The table below gives the density of states near the Fermi level and net spin moment per atom of 11 crystals of three elements, calculated with WC in FLEUR. The crystal structures were relaxed beforehand with a different method, PBEsol. Unlike the other columns, the mean atomic mass needs no calculation, since the formula alone fixes it.

```
crystal  structure  DOS within 0.2 eV of the Fermi level (states/eV per atom)  mean atomic mass (u)  net moment per atom (μB)
Fe2PdRu     P4/mmm                                                        1.6                  79.8                       1.7
TbCuAs2     P4/nmm                                                        2.3                  93.1                       1.5
GdMgIr4      F-43m                                                        0.9                 158.4                       1.2
ErTaC2        R-3m                                                        3.4                  93.1                       0.7
Fe2ReSi    Heusler                                                        0.7                  81.5                       0.7
LaMnGe      P4/nmm                                                        0.8                  88.8                       0.6
CoRhRu2       Pmm2                                                        1.2                  91.0                       0.2
Fe2MoB4       Immm                                                        0.5                  35.8                       0.2
TiCrB3        Cmcm                                                        0.5                  26.5                       0.2
NaNiTe2       C2/c                                                        0.7                  84.2                       0.1
TaRuO4        Cmmm                                                        0.6                  57.7                       0.1
```

A larger net spin moment per atom usually goes with a higher density of states near the Fermi level in this table. This is a tendency, and it has exceptions. Fe2ReSi and CoRhRu2 run against this: Fe2ReSi has the larger net spin moment per atom (0.7 μB against 0.2 μB), yet its density of states near the Fermi level is lower (0.7 states/eV per atom against 1.2 states/eV per atom). Another pair that goes against the trend is Fe2MoB4 and NaNiTe2. The net spin moment per atom of Fe2MoB4 is larger, 0.2 μB versus 0.1 μB, but its density of states near the Fermi level of 0.5 states/eV per atom is lower than the 0.7 states/eV per atom of NaNiTe2.